## Crystals of four elements compared by effective electron mass and band gap

We calculated the effective electron mass and band gap for 6 crystals of four elements, using PBE in Quantum ESPRESSO, and collected the results in the table that follows. The starting point is a set of structures relaxed with PBEsol, a different method from the one behind these results. Unlike the other columns, the mean atomic mass follows from the formula alone.

```
crystal,electron mass (mₑ),band gap (eV),mean atomic mass (u)
Zr2AuIrSn2 (R3m),0.6,1.2,134.84
Cs2GePbI6 (Fm-3m),0.1,0.8,130.71
Al2GaInS6 (P-3m1),0.5,1.0,43.09
AlGa2InO6 (P-3m1),0.3,2.3,37.72
Y2SiGeO7 (Cm),0.5,4.6,35.50
ZrSi2GeO8 (Cmm2),0.5,2.5,29.00
```

Of all the crystals here, the band gap is largest for Y2SiGeO7 (4.6 eV) and smallest for Cs2GePbI6 (0.8 eV). Looking across the table, a larger band gap tends to come with a lower mean atomic mass. Compare Zr2AuIrSn2 with Cs2GePbI6. The band gap is larger for Zr2AuIrSn2 (1.2 eV against 0.8 eV), but the mean atomic mass of Zr2AuIrSn2 is higher (134.84 u against 130.71 u). Averaged over the 3 crystals that contain oxygen, the band gap is 3.1 eV. For the remaining ones it is 1.0 eV.